Listed are 9 crystals of space group P4/nmm together with their mean nearest-neighbour distance, elastic constant C44 and Debye temperature. The numbers come from calculations with MACE-MPA-0, run in MACE.

| crystal | mean nearest-neighbour distance (Å) | C44 (GPa) | elastic Debye temperature (K) |
|---|---|---|---|
| ZrSiO | 2.29 | 107.69 | 622.50 |
| ZrSiS | 2.62 | 109.35 | 602.45 |
| TaPO5 | 1.62 | 51.59 | 500.46 |
| ZrSiSe | 2.71 | 84.93 | 457.73 |
| ZrCoGe2 | 2.57 | 88.39 | 419.95 |
| CeAsO | 2.36 | 54.49 | 365.83 |
| CrWN | 2.00 | 45.09 | 363.22 |
| Li2CeP2 | 2.50 | 38.70 | 339.85 |
| NaZnP | 2.67 | 22.49 | 323.68 |

Crystals with a higher Debye temperature tend to have a higher elastic constant C44 as well, though the trend has exceptions. Compare TaPO5 with ZrCoGe2. The Debye temperature is 500.46 K for TaPO5 and 419.95 K for ZrCoGe2, so TaPO5 has the higher Debye temperature. Even so, its elastic constant C44 is lower: 51.59 GPa against 88.39 GPa. A mean elastic constant C44 of 97.59 GPa is found for the 4 crystals that contain zirconium, against 42.47 GPa for the remaining ones.